Elastic constant C44 and minimum optical phonon frequency of crystals that contain gallium

This table lists 6 crystals that contain gallium. For each one it gives the elastic constant C44 and minimum optical phonon frequency. All values were calculated with MACE-MPA-0 in MACE.

\begin{tabular}{lrrr}
\hline
crystal & structure & C44 (GPa) & min. optical phonon at Γ (cm⁻¹) \\
\hline
GaCo3Ge2 & P6/mmm & 76.72 & 118.6 \\
Al3Ga2BN6 & P3m1 & 76.22 & 78.8 \\
AlGaCu2O4 & P-3m1 & 35.18 & 62.4 \\
Ga3As2P & P3m1 & 34.15 & 58.6 \\
NaSrGa6 & P4/mmm & 24.55 & -62.2 \\
MgAlGa3CdSe8 & R3m & 17.18 & 43.2 \\
\hline
\end{tabular}

Now compare the minimum optical phonon frequency with the elastic constant C44. A higher minimum optical phonon frequency mostly comes with a higher elastic constant C44. Here's an exception. The minimum optical phonon frequency of MgAlGa3CdSe8, 43.2 cm⁻¹, is higher than the -62.2 cm⁻¹ of NaSrGa6. Even so, the elastic constant C44 of MgAlGa3CdSe8 is lower: 17.18 GPa, where NaSrGa6 has 24.55 GPa. Which crystal has the highest minimum optical phonon frequency? That's GaCo3Ge2, at 118.6 cm⁻¹. The lowest belongs to NaSrGa6, at -62.2 cm⁻¹.

A quick word on the phonon table. We write imaginary frequencies as negative numbers. If you see one, the structure is not stable as it stands.